## Calculated density and band gap for crystals of space group R3m that contain selenium

The table below gives the density and band gap of 10 crystals of space group R3m that contain selenium, calculated with PBEsol in SIESTA.

```
crystal       density (g/cm³)  band gap (eV)
Cd2Hg3Te2Se3            7.020            0.0
HgCdSe2                 6.941            0.0
ZnHg2PbSe4              6.844            0.3
Cd2Hg3Se2S3             6.627            0.0
InSbSe3                 6.294            0.0
CuGe4Te2Se3             6.242            0.0
Zn5Te3Se2               5.456            0.6
Ge5Te4Se                5.299            0.3
MnCdSe2                 5.084            0.3
Mg4TeSeS2               2.886            1.3
```

Crystals with a higher density tend, on the whole, to have a smaller band gap. One departure from the trend involves ZnHg2PbSe4 and CuGe4Te2Se3. The density is 6.844 g/cm³ for ZnHg2PbSe4 and 6.242 g/cm³ for CuGe4Te2Se3, whereas the band gap is 0.3 eV and 0.0 eV respectively, so the band gap of ZnHg2PbSe4 is larger despite its higher density. The comparison of Zn5Te3Se2 with MnCdSe2 gives a further counter-example. The density of Zn5Te3Se2 is higher (5.456 g/cm³ versus 5.084 g/cm³), yet its band gap is larger, at 0.6 eV as opposed to 0.3 eV. If the table is divided according to whether the crystals contain mercury, the 4 that do have a mean density of 6.858 g/cm³ and the rest 5.210 g/cm³.